# Calculated mean nearest-neighbour distance, minimum direct gap and density of crystals that contain sulfur

For 13 crystals that contain sulfur, the mean nearest-neighbour distance, minimum direct gap and density were calculated with r2SCAN+D3(BJ)-ATM, using the unnamed plane-wave code. The results are given in the following table. The mean atomic mass given in the table was not a result of the calculations but followed directly from the chemical formula.

| crystal | structure | mean atomic mass (u) | mean nearest-neighbour distance (Å) | minimum direct gap (eV) | density (g/cm³) |
|---|---|---|---|---|---|
| H6C8S | P2_1 | 9 | 1.200 | 2.891 | 1.4 |
| H4C9SN2 | C2/m | 11 | 1.244 | 0.849 | 1.7 |
| SeC2S2N2 | Pnma | 28 | 1.462 | 2.602 | 2.4 |
| MgCdS2 | I-42d | 50 | 2.463 | 2.754 | 3.5 |
| As4S3O3 | C2 | 44 | 1.943 | 2.796 | 3.6 |
| MgCd2SeS2 | P3m1 | 65 | 2.519 | 1.686 | 4.3 |
| TaNbS5 | P1 | 62 | 2.383 | 0.684 | 4.5 |
| MoS2 | R3m | 53 | 2.402 | 1.792 | 4.9 |
| In2Ag2SeS3 | C2 | 78 | 2.503 | 0.739 | 5.1 |
| AgSbS | Pnma | 87 | 2.464 | 0.336 | 5.4 |
| ZrPtS4 | P2/m | 69 | 2.448 | 1.152 | 5.5 |
| HfS2 | R-3m | 81 | 2.542 | 2.358 | 5.8 |
| MoSeS | P6_3mc | 69 | 2.447 | 1.621 | 5.9 |

The highest density in the table was found for MoSeS (5.9 g/cm³), the lowest for H6C8S (1.4 g/cm³). Crystals with a higher mean atomic mass generally also had a higher density. A comparison of AgSbS and MoSeS gave a contrary result: AgSbS had a higher mean atomic mass (87 u, against 69 u for MoSeS), but its density was lower (5.4 g/cm³, against 5.9 g/cm³). The heavier atoms of AgSbS were outweighed by the space they occupied, 26.704 Å³ per atom against 19.361 Å³ for MoSeS, and this made AgSbS the less dense crystal. Another exception involved MgCd2SeS2 and MoS2. Although MgCd2SeS2 had the higher mean atomic mass, at 65 u against 53 u for MoS2, its density of 4.3 g/cm³ was lower than the 4.9 g/cm³ found for MoS2. Because the volume per atom of MgCd2SeS2 (25.306 Å³) exceeded that of MoS2 (18.113 Å³), MgCd2SeS2 had the lower density in spite of its heavier atoms. For the rest of the table the mean density was 4.8 g/cm³, whereas for the 3 crystals that contain carbon it was 1.8 g/cm³. The calculations themselves did not show that all the crystals were attainable, and some were known only as theoretical structures.